The following table holds calculated shear modulus, bulk modulus and volume per atom for 7 crystals of two elements. The calculations used RPBE and were run in GPAW 26.7.0.

| crystal | shear modulus (GPa) | bulk modulus (GPa) | volume per atom (Å³) |
|---|---|---|---|
| SnO2 (rutile) | 83.60 | 161 | 12.78 |
| SiGe (zinc blende) | 54.19 | 70 | 22.58 |
| NiSi2 (fluorite) | 45.85 | 138 | 13.76 |
| Si3As4 (P-43m) | 36.96 | 53 | 22.76 |
| HfPt (CsCl type) | 32.23 | 169 | 18.88 |
| GaP (rock salt) | 29.87 | 86 | 17.70 |
| Ge3As4 (P-43m) | 26.93 | 43 | 24.89 |

A higher bulk modulus is, for the most part, accompanied by a smaller volume per atom. HfPt and NiSi2 go against this tendency: HfPt has the higher bulk modulus of the two (169 GPa against 138 GPa), yet its volume per atom, 18.88 Å³, is larger than that of NiSi2, 13.76 Å³. Of the crystals in the table, Ge3As4 has the largest volume per atom, 24.89 Å³, and SnO2 the smallest volume per atom, 12.78 Å³.